# Table of mean nearest-neighbour distance, net spin moment per atom, density and formation energy for crystals that contain molybdenum

Below are the mean nearest-neighbour distance, net spin moment per atom, density and formation energy for 11 crystals that contain molybdenum. I obtained every value from PBE calculations run in VASP 6.6.1.

```
crystal    structure  mean nearest-neighbour distance (Å)  net moment per atom (μB)  density (g/cm³)  formation energy (eV/atom)
RuMo       CsCl type                                 2.70                     0.302             10.9                      0.3404
HfMoSe4        P-4m2                                 2.68                     0.330              7.3                     -0.4850
MnMo3           R-3m                                 2.67                     0.000              9.6                      0.1079
MoSn3S8         R-3m                                 2.51                     0.163              4.1                     -0.3500
HfV2MoSe8       Cmmm                                 2.49                     0.253              6.2                     -0.6045
AlMo4Se8         R3m                                 2.45                     0.075              6.4                     -0.6320
Ta2NbMoS8       Pmmm                                 2.42                     0.062              5.6                     -0.7691
TaV2MoS6          R3                                 2.39                     0.309              5.6                     -0.8405
NbV2MoS8        Pmmm                                 2.35                     0.092              4.1                     -0.6871
KYMo2O6        P-6m2                                 2.17                     0.200              5.1                     -1.8776
MnMoN           P2/c                                 2.02                     0.681              8.3                     -0.2407
```

Among these results, MnMo3 has the smallest net spin moment per atom (0.000 μB) and MnMoN the largest net spin moment per atom (0.681 μB). Knowing the net spin moment per atom of a crystal here tells me little about its density.